## Effective hole mass, volume per atom and band gap of crystals of three elements

This table holds effective hole mass, volume per atom and band gap for 11 crystals of three elements, all calculated in CP2K at the rev-vdW-DF2 level.

\begin{tabular}{lrrrr}
\hline
crystal & structure & hole mass (mₑ) & volume per atom (Å³) & band gap (eV) \\
\hline
CdSnS2 & P-4m2 & 0.80 & 30.3 & 0.7 \\
CdGe2I6 & P-3m1 & 1.20 & 37.3 & 2.0 \\
Zn3MoN4 & Pmn2\_1 & 1.51 & 12.4 & 2.1 \\
Ba2Bi2Se5 & P-3m1 & 0.51 & 32.8 & 0.5 \\
BaGeCl4 & P4/nmm & 1.75 & 27.1 & 3.0 \\
ZrHf3S8 & C2/m & 0.65 & 21.6 & 0.8 \\
Al3In2Sb5 & Imm2 & 0.29 & 32.5 & 0.3 \\
Ga2SeS & P-6m2 & 0.27 & 23.7 & 0.8 \\
Ba3Te2Se & P-6m2 & 0.39 & 41.4 & 1.7 \\
Sr2ZnP2 & I4/mmm & 0.39 & 29.6 & 0.3 \\
Nb3Al3N8 & Pm & 1.27 & 13.5 & 1.6 \\
\hline
\end{tabular}

In most pairs of crystals, the one with the larger band gap also has the larger effective hole mass. An exception: Ba3Te2Se has a larger band gap than CdSnS2 (1.7 eV, 0.7 eV), while its effective hole mass of 0.39 mₑ is smaller than the 0.80 mₑ of CdSnS2.